Using MACE-MPA-0 in MACE 0.3.16, we calculated the density and mean nearest-neighbour distance of 14 crystals that contain selenium, which the table below summarizes. The mean atomic mass follows from the formula alone and does not depend on the calculations. Calculations of this kind do not show whether all of these crystals can be made, and some exist only on paper.

```
crystal             mean atomic mass (u)  density (g/cm³)  mean nearest-neighbour distance (Å)
Mg4Se3O (R3m)                       43.8             3.12                               2.3844
Ca2SeO (P4/mmm)                     43.8             3.48                               2.7512
Cu4SeSO10 (Cm)                      32.8             4.21                               1.7098
MgCdSe2 (I-42d)                     73.7             4.28                               2.6235
Ga2Ag2SeS3 (Fmm2)                   66.3             4.79                               2.4059
AlGaCu2Se4 (I-4)                    67.5             4.99                               2.4388
RbGdSe2 (R-3m)                     100.2             5.18                               3.0726
Cd4TeSe3 (P-43m)                   101.8             5.31                               2.7298
ZnCd2TeSe2 (P3m1)                   96.0             5.31                               2.6273
Zn4Te3Se (I-42m)                    90.4             5.33                               2.5758
CdCuAgGeSe4 (I-4)                   84.0             5.45                               2.4948
GaIn3Te2Se2 (F222)                 103.4             5.63                               2.9061
KLaRu2Se6 (P4/mmm)                  85.4             5.97                               2.6444
Zr3HfSe8 (R-3m)                     90.3             6.79                               2.7180
```

A larger mean nearest-neighbour distance is, in most cases, accompanied by a higher mean atomic mass. Ca2SeO departs from this trend. Its mean nearest-neighbour distance is larger than that of Zn4Te3Se (2.7512 Å against 2.5758 Å), yet its mean atomic mass is lower (43.8 u against 90.4 u). The mean nearest-neighbour distance spans from 1.7098 Å for Cu4SeSO10 to 3.0726 Å for RbGdSe2.